The following table gives calculated values of gap between filled and empty levels and defect formation energy for 9 point defects in crystals that contain chlorine. All values were obtained with PBEsol in the unnamed code.

| crystal | crystal structure | defect | gap between filled and empty levels (eV) | defect formation energy (eV) |
|---|---|---|---|---|
| Na3Ag2Cl5 | Immm | Na interstitial, cell of 31 atoms | 0.000 | −0.23 |
| Zr4BrN4Cl3 | – | Br-on-Cl antisite (site 2 of 2), sheet, cell of 36 atoms | 1.781 | 0.37 |
| LuInAsCl | – | As-on-In antisite, sheet, cell of 36 atoms | 0.467 | 1.26 |
| K2BrClO6 | R3m | Cl vacancy, cell of 69 atoms | 1.091 | 1.67 |
| LaBi2ClO4 | P4/mmm | Cl interstitial, cell of 33 atoms | 0.000 | 2.42 |
| Cs3Rb3IBr2Cl3 | Cmm2 | Rb interstitial, cell of 37 atoms | 0.000 | 2.98 |
| Cu2WP2Cl2 | – | Cl vacancy, sheet, cell of 27 atoms | 0.096 | 3.00 |
| LiH3C3N3ClO3 | R3m | H vacancy, cell of 27 atoms | 0.692 | 3.07 |
| LiCl | Immm | Cl vacancy, +1.5% biaxial strain in the (110) plane, cell of 53 atoms | 0.833 | 4.64 |

The 3 crystals that contain bromine have a mean gap between filled and empty levels of 0.957 eV, compared with 0.348 eV for the remainder. No clear relation between the defect formation energy and the gap between filled and empty levels is evident in this table.